This table summarizes calculated values of defect formation energy and maximum shift of a host atom for 6 point defects in crystals that contain strontium. Each value comes from PET-OMat-S+D3(BJ), as implemented in UPET.

```
crystal   crystal structure                                                                defect  defect formation energy (eV)  max. shift of a host atom (Å)
SrLuCuS3               Cmcm                                          Lu vacancy, cell of 35 atoms                         7.713                          0.187
CsSrCl3                Cmcm                            Cl vacancy (5-fold site), cell of 29 atoms                         4.699                          0.147
SrMg2As2              P-3m1  As vacancy, −3% biaxial strain in the (0001) plane, cell of 29 atoms                         3.227                          0.173
Sr2FeH6               Fm-3m                                     Fe interstitial, cell of 37 atoms                         2.095                          0.134
SrHfCu10             P6/mmm                            Cu vacancy (site 2 of 3), cell of 35 atoms                         1.248                          0.150
Na2Sr2CS                P-6                                      C interstitial, cell of 37 atoms                        -0.629                          0.381
```

The largest maximum shift of a host atom in the table belongs to the C interstitial in Na2Sr2CS (0.381 Å), and the smallest to the Fe interstitial in Sr2FeH6 (0.134 Å). Within this table, the maximum shift of a host atom and the defect formation energy show no clear relation to each other. The defects considered here are neutral, and their energies refer to atoms exchanged with the pure elements.